The densities of states near the Fermi level in this table were calculated for 12 crystals of three elements with PBEsol. The calculations were run in CP2K 2026.2. All structures used here had first been relaxed with r2SCAN. The mean atomic mass is included for comparison. It follows from the formula and was not calculated.

| crystal | mean atomic mass (u) | DOS within 0.2 eV of the Fermi level (states/eV per atom) |
|---|---|---|
| AlFeCo2 (Heusler) | 50 | 0.26 |
| ZrNiGe (P6_3mc) | 74 | 0.26 |
| Al3AsP2 (P-3m1) | 36 | 0.30 |
| TiNiSi2 (Pmn2_1) | 41 | 0.37 |
| BaRu2As2 (I4/mmm) | 98 | 0.37 |
| MnPtBi (P4_2/mmc) | 153 | 0.48 |
| Al5RuW2 (P4/mmm) | 75 | 0.55 |
| ScGaGe (P6_3/mmc) | 62 | 0.55 |
| Ni2AgSn (Heusler) | 86 | 0.58 |
| Nb3MoO6 (R3) | 47 | 0.66 |
| HfRu2N3 (P-3m1) | 70 | 0.67 |
| TaNbCo6 (P-6m2) | 78 | 0.94 |

The mean atomic mass does not follow the density of states near the Fermi level in any clear way here.